The volume per atom and minimum optical phonon frequency listed here for 10 crystals of four elements are calculated values (PET-OMAD-S+D3(BJ), UPET). Mean atomic masses come from the chemical formulas, not from the calculations.

```
crystal     structure  mean atomic mass (u)  volume per atom (Å³)  min. optical phonon at Γ (cm⁻¹)
KMgScN2         P-4m2                 27.27                 18.08                            52.27
Sc2Al3InN6       Amm2                 30.81                  9.89                            83.35
Y2Al2In3N7        R3m                 48.16                 11.57                            60.99
Y2ScInN4         P2/m                 49.20                 12.74                           112.70
Al4TeSe2S        P3m1                 53.19                 23.86                           −27.46
MgBeHgS3         P3m1                 55.01                 19.81                            35.86
AlGaIn4P6        P3m1                 61.82                 23.01                            34.06
Mg2ZnCdTe4       P3m1                 92.10                 30.95                            24.74
Ir2SbAsS2        P2_1                107.54                 16.72                           108.34
SrPbPI           Pmm2                113.17                 41.33                           −42.89
```

Y2ScInN4 has the highest minimum optical phonon frequency in the table (112.70 cm⁻¹), and SrPbPI has the lowest minimum optical phonon frequency (−42.89 cm⁻¹). On the whole, the volume per atom is smaller for crystals whose minimum optical phonon frequency is higher. The tendency fails for Y2ScInN4 compared with Sc2Al3InN6. Its minimum optical phonon frequency is higher (112.70 cm⁻¹ against 83.35 cm⁻¹), but its volume per atom is larger (12.74 Å³ against 9.89 Å³). If the table is split, the 4 crystals that contain nitrogen come to a mean minimum optical phonon frequency of 77.33 cm⁻¹, the rest to 22.11 cm⁻¹. Where a frequency in the table is negative, it is imaginary, and the structure is not stable in this arrangement.